### Shear modulus, refractive index and Debye temperature of crystals of three elements

Listed here are 11 crystals of three elements with their shear modulus, refractive index and Debye temperature, calculated at the PBEsol level using Quantum ESPRESSO 7.5.

| crystal | structure | shear modulus (GPa) | long-wavelength refractive index | elastic Debye temperature (K) |
|---|---|---|---|---|
| Mg4H7F | Amm2 | 34 | 1.9 | 689 |
| Al3As2N | Cmc2_1 | 51 | 3.1 | 463 |
| GaInF6 | R-3 | 30 | 1.5 | 349 |
| CsNa3F4 | Pm-3m | 17 | 1.4 | 292 |
| NaPF6 | Fm-3m | 9 | 1.3 | 270 |
| BaCd3F8 | Pm-3m | 21 | 1.7 | 259 |
| NaBiS2 | R-3m | 26 | 2.9 | 258 |
| Rb3KF4 | Pm-3m | 15 | 1.5 | 245 |
| Li4HI3 | Pm-3m | 16 | 2.1 | 239 |
| SrCa2Te3 | P-3m1 | 24 | 2.6 | 235 |
| CsRb3F4 | Pm-3m | 13 | 1.5 | 207 |

The table shows a general trend of higher shear moduli in crystals with higher refractive indices. The tendency does not hold for Li4HI3 and GaInF6. The refractive index is 2.1 for Li4HI3 and 1.5 for GaInF6, so it is higher for Li4HI3, whereas the shear modulus of Li4HI3 (16 GPa) is lower than that of GaInF6 (30 GPa). The refractive index is highest for Al3As2N and lowest for NaPF6, with values of 3.1 and 1.3. Taking the 7 crystals that contain fluorine as a group, I obtain a mean refractive index of 1.5, against 2.7 for all other entries.